The table below lists the maximum atomic spin moment, density and mean nearest-neighbour distance of 9 crystals of space group R-3m that contain tellurium, all calculated with PBE in VASP 6.6.1.

```
crystal	max. spin moment of an atom (μB)	density (g/cm³)	mean nearest-neighbour distance (Å)
Eu2TeO	6.60	7.7	2.7862
EuPbTe2	6.64	7.2	3.2849
MnCuTe2	3.90	7.0	2.8023
MnCdTe2	4.10	6.6	2.9349
EuZnTe2	6.59	6.6	3.0371
MnTe	4.10	6.3	2.8895
MgCr4Te8	3.04	5.9	2.7425
Mn2TeS	3.94	5.8	2.6109
NaCrTe2	3.09	5.1	2.8900
```

For maximum atomic spin moment, EuPbTe2 sits at the upper end of the table with 6.64 μB and MgCr4Te8 at the lower end with 3.04 μB. Where the density is higher, the maximum atomic spin moment is usually larger as well. The trend is not without exceptions. The density of MnCuTe2 is higher than that of MnTe, 7.0 g/cm³ compared with 6.3 g/cm³, but the maximum atomic spin moment of MnCuTe2 is smaller: 3.90 μB against 4.10 μB. The 3 crystals that contain europium have a mean maximum atomic spin moment of 6.61 μB, against 3.69 μB for the rest.